For 12 crystals of space group Pmn2_1, we calculated the formation energy and density with PBEsol, using VASP, and collect the results here.

```
crystal,formation energy (eV/atom),density (g/cm³)
Ge7C,0.328,5.48
AlSbAsP,-0.048,4.30
In2TeS,-0.371,5.97
Co2SiGe,-0.442,7.59
ZrTaSi2,-0.747,8.48
ZrHfAs4,-0.870,8.53
ZnBi2O6,-0.917,7.97
Nb2AsP,-0.923,7.42
Zr2AlP,-0.958,5.69
TiNbS4,-1.108,4.03
TaAsO4,-2.056,6.97
ZrWO5,-2.661,5.87
```

For these crystals, knowing the formation energy says little about the density.